Crystals of space group Cmmm: densities of states near the Fermi level

Calculations with LDA in Elk 10.4.9 provide the densities of states near the Fermi level of the 11 crystals of space group Cmmm gathered in the table below. The crystal structures used here had been relaxed beforehand with PBEsol. Of the quantities in the table, only the mean atomic mass is not a calculated result, being given by the formula of each crystal.

| crystal | DOS within 0.2 eV of the Fermi level (states/eV per atom) | mean atomic mass (u) |
|---|---|---|
| Pt3Rh | 1.81 | 172.04 |
| AuPt3 | 1.16 | 195.55 |
| Cr3Ge | 0.89 | 57.15 |
| NbAg | 0.75 | 100.39 |
| Nb2VW3 | 0.68 | 131.38 |
| AlWS4 | 0.59 | 56.51 |
| NbMoO4 | 0.58 | 42.14 |
| WMo | 0.55 | 139.90 |
| HfTiN | 0.47 | 80.12 |
| TaNbO4 | 0.46 | 56.31 |
| Al2NiRu | 0.24 | 53.43 |

The highest density of states near the Fermi level in the table belongs to Pt3Rh and the lowest to Al2NiRu, the two values being 1.81 states/eV per atom and 0.24 states/eV per atom. A tendency can be seen between the two properties, in that a higher density of states near the Fermi level usually comes with a higher mean atomic mass. A departure from this tendency is seen for Cr3Ge and WMo. Of the two, Cr3Ge has the higher density of states near the Fermi level, 0.89 states/eV per atom compared with 0.55 states/eV per atom, whereas its mean atomic mass, 57.15 u, is lower than the 139.90 u of WMo.